For 15 crystals that contain iron, the density, maximum atomic spin moment, degree of spin polarisation near the Fermi level and mean nearest-neighbour distance were calculated with PBEsol, using VASP, and are summarised in the table.

| crystal | density (g/cm³) | max. spin moment of an atom (μB) | degree of spin polarisation (%) | mean nearest-neighbour distance (Å) |
|---|---|---|---|---|
| FeHSe2 (Cmcm) | 5.59 | 0.544 | 20.3 | 2.0484 |
| Sr2HfFeO6 (P4/mmm) | 6.90 | 2.311 | 84.9 | 2.0813 |
| LuZnFeO4 (R3m) | 7.31 | 2.552 | 83.1 | 1.9597 |
| Fe3N2 (I4/mmm) | 7.40 | 2.127 | 31.4 | 1.8945 |
| Nd2FeO4 (I4/mmm) | 7.54 | 2.749 | 69.5 | 2.1273 |
| Fe3N (P6_322) | 7.79 | 1.960 | 35.1 | 1.8772 |
| Fe4Co4N (I4/mmm) | 8.41 | 2.427 | 53.4 | 2.0012 |
| Fe4Co (C2/m) | 8.54 | 2.397 | 12.4 | 2.4163 |
| MnFe5Co4 (P4/mmm) | 8.67 | 2.698 | 23.7 | 2.4164 |
| FeCo (P4/mmm) | 8.85 | 2.312 | 42.0 | 2.4301 |
| Fe2Co3 (C2/m) | 8.93 | 2.446 | 42.1 | 2.4495 |
| FeCo2Ni4Ag (Pmm2) | 9.53 | 2.639 | 66.8 | 2.4574 |
| MnGaFeBi (Pmn2_1) | 9.85 | 2.570 | 18.8 | 2.5454 |
| MnFe2Pd3 (Pmmm) | 9.94 | 3.676 | 54.5 | 2.6193 |
| Fe2Pd5Pt (P4/mmm) | 12.40 | 3.246 | 48.2 | 2.7024 |

The density is highest for Fe2Pd5Pt, with 12.40 g/cm³, and lowest for FeHSe2, with 5.59 g/cm³. A general tendency is seen: as the mean nearest-neighbour distance becomes larger, the density mostly becomes higher too. The tendency does not hold for FeHSe2 compared with Fe3N. With mean nearest-neighbour distance values of 2.0484 Å and 1.8772 Å, their densities are 5.59 g/cm³ and 7.79 g/cm³, so the density of FeHSe2 is lower. Another exception is given by Sr2HfFeO6 and Fe3N2. Although Sr2HfFeO6 has a larger mean nearest-neighbour distance than Fe3N2, 2.0813 Å versus 1.8945 Å, a density of 6.90 g/cm³ is computed for it, which is lower than the 7.40 g/cm³ of Fe3N2. Averaged over the 3 crystals that contain oxygen, the density is 7.25 g/cm³. For the remaining crystals the average is 8.82 g/cm³.